Effective electron mass, effective hole mass and minimum direct gap for a set of crystals that contain tellurium

I ran r2SCAN calculations in the unnamed plane-wave code for 9 crystals that contain tellurium, and the table below gives the effective electron mass, effective hole mass and minimum direct gap that came out of them. For the structures, I took the ones previously relaxed with rVV10. Unlike the other columns, the mean atomic mass was not calculated but simply taken from the formula.

| crystal | structure | electron mass (mₑ) | mean atomic mass (u) | hole mass (mₑ) | minimum direct gap (eV) |
|---|---|---|---|---|---|
| GeBiSb3Te7 | P3m1 | 0.139 | 128.34 | 0.1 | 0.39 |
| ScGe2SbTe5 | P3m1 | 0.330 | 105.55 | 0.1 | 0.40 |
| GeBi2Sb2Te7 | P-3m1 | 0.136 | 135.61 | 0.1 | 0.48 |
| Ge2BiSbTe5 | P3m1 | 0.122 | 123.78 | 0.1 | 0.55 |
| Ga4TeSeS2 | P3m1 | 0.151 | 68.70 | 0.3 | 0.69 |
| Ge4SnTe4S | R3m | 0.226 | 95.17 | 0.2 | 0.86 |
| Mo4Te3Se4S | Pm | 0.696 | 92.88 | 1.1 | 0.86 |
| Ge4PbTe4S | R3m | 0.244 | 104.02 | 0.3 | 1.02 |
| Y2Ge2Te5 | P-3m1 | 0.701 | 106.79 | 0.9 | 1.03 |

The minimum direct gap and the effective hole mass broadly go together here, so that a larger minimum direct gap usually comes with a larger effective hole mass. An example that does not follow the pattern is Ge4SnTe4S, whose minimum direct gap of 0.86 eV exceeds the 0.69 eV of Ga4TeSeS2, while the effective hole mass of Ge4SnTe4S (0.2 mₑ) is smaller than that of Ga4TeSeS2 (0.3 mₑ). With a minimum direct gap of 1.02 eV, Ge4PbTe4S is almost level with Y2Ge2Te5 at 1.03 eV, but the effective hole mass is 0.3 mₑ for Ge4PbTe4S and 0.9 mₑ for Y2Ge2Te5. No crystal in the table has a minimum direct gap above that of Y2Ge2Te5, which is 1.03 eV, or below that of GeBiSb3Te7, which is 0.39 eV.

Calculations of this kind don't show whether all of these crystals can actually be made, and some of them exist only on paper.